Calculations with MACE-MPA-0 in MACE 0.3.16 supplied the elastic constant C33 and formation energy of the 9 crystals of three elements shown in the table. The mean atomic mass is determined by the formula and is independent of the calculations.

| crystal | C33 (GPa) | formation energy (eV/atom) | mean atomic mass (u) |
|---|---|---|---|
| InAuSn (I4/mmm) | 83 | −0.096 | 144 |
| InB4Sb5 (R3m) | 99 | 0.347 | 77 |
| InAu6Sn (P4/mmm) | 111 | −0.063 | 177 |
| LuYO3 (P-3m1) | 192 | −3.701 | 62 |
| Al2Ga2Cu7 (P-6m2) | 220 | −0.114 | 58 |
| HfGeO4 (R-3m) | 247 | −2.403 | 53 |
| Hf4Al3C6 (P6_3/mmc) | 373 | −0.705 | 67 |
| ZrRuN2 (P4/mmm) | 494 | −0.638 | 55 |
| Si5CN8 (R-3m) | 672 | −0.374 | 19 |

The elastic constant C33 ranges from 83 GPa for InAuSn to 672 GPa for Si5CN8. Where the mean atomic mass is higher, the elastic constant C33 is usually lower.

Hf4Al3C6 has a higher mean atomic mass than Al2Ga2Cu7 (67 u against 58 u), yet its elastic constant C33 is higher, at 373 GPa against 220 GPa. A mean elastic constant C33 of 98 GPa applies to the 3 crystals that contain indium, while the rest average 366 GPa.